Calculated values of the volume per atom, density and formation energy are presented for 13 crystals of space group P6_3/mmc. The calculations were carried out with the unnamed plane-wave code at the r2SCAN level. The mean atomic mass is not a calculated quantity but follows directly from the chemical formula.

\begin{tabular}{lrrrr}
\hline
crystal & volume per atom (Å³) & density (g/cm³) & formation energy (eV/atom) & mean atomic mass (u) \\
\hline
Zr2GaC & 17.007 & 6.4 & -0.866 & 66 \\
YAl3 & 19.620 & 3.6 & -0.482 & 42 \\
CsVBr3 & 32.673 & 4.3 & -1.754 & 85 \\
CaLi2 & 28.449 & 1.0 & -0.025 & 18 \\
CaPb2 & 32.188 & 7.8 & -0.402 & 151 \\
LiGePb & 22.482 & 7.1 & -0.023 & 96 \\
Hf4AlN3 & 13.610 & 11.9 & -1.542 & 98 \\
Ti2InB & 16.206 & 5.7 & -0.462 & 55 \\
Mg3Sn & 22.166 & 3.6 & -0.113 & 48 \\
BaCu & 35.947 & 4.6 & -0.041 & 100 \\
LiSnPb & 26.233 & 7.0 & -0.104 & 111 \\
MgScGe & 18.932 & 4.1 & -0.519 & 47 \\
AlInCu2O5 & 11.224 & 5.7 & -1.606 & 39 \\
\hline
\end{tabular}

On the whole, the data show a positive tendency, with a higher mean atomic mass mostly found alongside a higher density. Zr2GaC and BaCu run counter to this tendency. The density of Zr2GaC (6.4 g/cm³) exceeds that of BaCu (4.6 g/cm³), whereas the mean atomic mass of Zr2GaC (66 u) is lower than that of BaCu (100 u). The atoms of BaCu take up more room than those of Zr2GaC (35.947 Å³ against 17.007 Å³ per atom), and this accounts for its lower density in spite of their greater mass. Across the table, the density spans from 1.0 g/cm³ in CaLi2 up to 11.9 g/cm³ in Hf4AlN3.